**Calculated mean nearest-neighbour distance and Poisson's ratio for crystals of the CsCl type**

Below are 12 crystals of the CsCl type. Their mean nearest-neighbour distance and Poisson's ratio come from SevenNet-l3i5 calculations carried out in SevenNet. Only the mean atomic mass is taken from the formula. The other values are calculated.

| crystal | mean nearest-neighbour distance (Å) | Poisson's ratio | mean atomic mass (u) |
|---|---|---|---|
| SrTl | 3.56 | 0.352 | 146.00 |
| CoGe | 2.52 | 0.446 | 65.78 |
| GaRu | 2.63 | 0.419 | 85.40 |
| NbMo | 2.81 | 0.411 | 94.43 |
| LiPd | 2.60 | 0.354 | 56.68 |
| HfCu | 2.80 | 0.385 | 121.02 |
| ScRu | 2.78 | 0.366 | 73.01 |
| NiB | 2.15 | 0.471 | 34.75 |
| YCu | 3.01 | 0.345 | 76.23 |
| LuAu | 3.06 | 0.397 | 185.97 |
| TiMo | 2.74 | 0.396 | 71.91 |
| SrCd | 3.53 | 0.239 | 100.02 |

A higher Poisson's ratio tends to go with a smaller mean nearest-neighbour distance in this table. The tendency does not hold for NbMo and LiPd. Although NbMo has the higher Poisson's ratio, 0.411 compared with 0.354, its mean nearest-neighbour distance of 2.81 Å is larger than the 2.60 Å of LiPd. A second case of this kind involves LuAu and ScRu. Here LuAu has the higher Poisson's ratio (0.397 versus 0.366), and still the mean nearest-neighbour distance of LuAu, 3.06 Å, is larger than that of ScRu, 2.78 Å. The Poisson's ratio hardly separates SrTl from LiPd (0.352 and 0.354), while the mean nearest-neighbour distance does: 3.56 Å for SrTl, 2.60 Å for LiPd. NiB has the highest Poisson's ratio in the table, 0.471, and SrCd the lowest, 0.239.